## Crystals with the half-Heusler structure that contain tin: formation energy, density and lattice parameter a

Using SevenNet 0.13.0 with SevenNet-0, we computed the formation energy, density and lattice parameter a of 8 crystals with the half-Heusler structure that contain tin. The table gives the values. The column for mean atomic mass came from the formula alone, not from the calculations.

```
crystal,formation energy (eV/atom),density (g/cm³),mean atomic mass (u),a (Å)
HfAgSn,0.20,8.86,135,6.722
HfPdSn,-0.11,9.48,135,6.564
HfPtSn,-0.26,11.69,164,6.540
LuCdSn,-0.28,8.35,135,6.861
ErHgSn,-0.43,9.92,162,6.882
ErCuSn,-0.61,8.67,117,6.445
LuAuSn,-0.83,11.04,164,6.659
ErAuSn,-0.86,10.62,161,6.709
```

On the whole, the density tended to be higher where the mean atomic mass was higher. LuCdSn and ErCuSn went against the tendency. The mean atomic mass was higher for LuCdSn (135 u) than for ErCuSn (117 u), while the density of LuCdSn (8.35 g/cm³) was lower than that of ErCuSn (8.67 g/cm³). More room per atom (26.9 Å³ for LuCdSn, 22.3 Å³ for ErCuSn) explained why LuCdSn was less dense than ErCuSn even with heavier atoms. The density was highest for HfPtSn (11.69 g/cm³) and lowest for LuCdSn (8.35 g/cm³).